### Formation energy, volume per atom and density of crystals that contain selenium

Calculations with rVV10 in the unnamed plane-wave code provided the formation energy, volume per atom and density of the 14 crystals that contain selenium in the table. Values of the mean atomic mass were obtained from the formula, not from the calculations. Whether each of these crystals can be made is not determined by these calculations, and some are known only on paper.

| crystal | formation energy (eV/atom) | mean atomic mass (u) | volume per atom (Å³) | density (g/cm³) |
|---|---|---|---|---|
| Ti2NbSe2S4 (P3m1) | -1.23 | 52.76 | 20.67 | 4.24 |
| Sc2Ge2SeS4 (P3m1) | -1.21 | 49.15 | 21.90 | 3.73 |
| ZrSe2 (Pca2_1) | -1.20 | 83.06 | 24.03 | 5.74 |
| ZrHf3Se12 (Cm) | -0.97 | 98.40 | 24.51 | 6.67 |
| TiSn2TeSeS4 (Cm) | -0.61 | 68.90 | 25.23 | 4.54 |
| MgSnSe2 (P4/nmm) | -0.59 | 75.24 | 29.42 | 4.25 |
| GaInSe2 (R3m) | -0.50 | 85.62 | 28.02 | 5.07 |
| Cd4TeSeS2 (P4mm) | -0.47 | 90.04 | 25.37 | 5.89 |
| Cd4Te2SeS (Pmm2) | -0.37 | 101.98 | 27.01 | 6.27 |
| PdSeS (P2_1/c) | -0.30 | 72.48 | 21.29 | 5.65 |
| Pt3PbSe4S4 (P2/m) | -0.29 | 103.05 | 21.79 | 7.85 |
| HgPbSe2 (P-6m2) | -0.10 | 141.43 | 36.51 | 6.43 |
| Sb4Te5Se (Cm) | -0.09 | 120.40 | 33.29 | 6.01 |
| GeBi2Te2Se2 (R-3m) | -0.07 | 129.10 | 30.14 | 7.11 |

- A higher mean atomic mass is mostly accompanied by a larger volume per atom in this table.
- Although the mean atomic mass of Pt3PbSe4S4 (103.05 u) is higher than that of MgSnSe2 (75.24 u), the volume per atom of Pt3PbSe4S4 (21.79 Å³) is smaller than that of MgSnSe2 (29.42 Å³).
- For the 7 crystals that contain sulfur, the mean volume per atom is 23.32 Å³. For the remaining crystals it is 29.42 Å³.